# Table of crystals of space group P3m1 with formation energy, density and volume per atom

Below are 10 crystals of space group P3m1. The columns give their formation energy, density and volume per atom. These values come from PBE calculations in VASP.

| crystal | formation energy (eV/atom) | density (g/cm³) | volume per atom (Å³) |
|---|---|---|---|
| Ge8Sn4Te8Se3S | -0.197 | 5.7 | 28.24 |
| Mg2Hg4SeS5 | -0.527 | 5.7 | 26.30 |
| Ga3AsP2 | -0.387 | 4.4 | 21.77 |
| Y3Sc2InN6 | -1.416 | 5.8 | 13.37 |
| Cd3HgTe2Se2 | -0.445 | 6.0 | 33.14 |
| ZnSiN2 | -0.453 | 4.7 | 10.77 |
| TiMoC2 | -0.208 | 6.5 | 10.64 |
| Zn2Hg2TeS3 | -0.337 | 6.1 | 25.68 |
| HfTi3O8 | -3.111 | 2.4 | 26.05 |
| ZnCd2Te3 | -0.444 | 5.5 | 33.97 |

No clear link between the density and the volume per atom appears in this table. We use density = 1.6605 × (mean atomic mass in u) / (volume per atom in Å³). The result is in g/cm³. Ge8Sn4Te8Se3S has a density of 5.7 g/cm³, and Y3Sc2InN6 one of 5.8 g/cm³. These are nearly equal. The volume per atom is 28.24 Å³ for Ge8Sn4Te8Se3S but 13.37 Å³ for Y3Sc2InN6. ZnCd2Te3 has the largest volume per atom in the table, at 33.97 Å³. TiMoC2 has the smallest, at 10.64 Å³. Among the crystals here, 4 contain tellurium. For these, the volume per atom averages 30.26 Å³. For all others it averages 18.15 Å³.